## A look at volume per atom, Poisson's ratio and transverse speed of sound in crystals of three elements

Calculations with PET-MAD-S 1.6, run in UPET, supplied the volume per atom, Poisson's ratio and transverse speed of sound of the 8 crystals of three elements collected in the table below.

| crystal | volume per atom (Å³) | Poisson's ratio | transverse speed of sound (km/s) |
|---|---|---|---|
| CaBe2N2 (P-3m1) | 9.12 | 0.15 | 6.763 |
| HfTaIr6 (Fm-3m) | 15.07 | 0.20 | 3.046 |
| Na9Sb2P (Immm) | 24.27 | 0.22 | 2.359 |
| Si3Ge4Pb (Cm) | 23.71 | 0.26 | 2.727 |
| Ti3W2Si3 (P6_3/mcm) | 15.09 | 0.26 | 3.553 |
| Hf3NbN4 (C2/c) | 11.48 | 0.27 | 3.225 |
| NbVSi2 (Pmmm) | 14.42 | 0.31 | 3.405 |
| CuInS2 (P-4m2) | 21.20 | 0.35 | 2.230 |

The volume per atom and the transverse speed of sound tend to pull in opposite directions: where the volume per atom is larger, the transverse speed of sound is usually lower. The trend does not always hold. Ti3W2Si3 has a larger volume per atom than Hf3NbN4 (15.09 Å³ against 11.48 Å³), yet its transverse speed of sound is higher: 3.553 km/s compared with 3.225 km/s. The largest volume per atom in the table belongs to Na9Sb2P, at 24.27 Å³, while CaBe2N2 sits at the other end with 9.12 Å³.